Below we give the net spin moment per atom, formation energy and lattice parameter a for 6 crystals of the Cu3Au type, as calculated with TPSS in VASP 6.6.1.

```
crystal  net moment per atom (μB)  formation energy (eV/atom)  a (Å)
TiAg3                       0.537                        0.22  4.116
Ni3Pt                       0.634                       −0.06  3.621
FeNi3                       1.197                       −0.08  3.503
MnNi3                       1.226                       −0.12  3.527
VAu3                        0.856                        0.10  4.085
TiCu3                       0.289                        0.13  3.743
```

A larger net spin moment per atom mostly goes with a lower formation energy in this set. Compared with TiCu3, TiAg3 has a larger net spin moment per atom (0.537 μB against 0.289 μB), yet a higher formation energy (0.22 eV/atom against 0.13 eV/atom), contrary to the trend. For the 3 entries that contain nickel, the average net spin moment per atom comes to 1.019 μB, while the remaining entries average 0.561 μB. MnNi3 has the largest net spin moment per atom in the table (1.226 μB), and TiCu3 has the smallest net spin moment per atom (0.289 μB).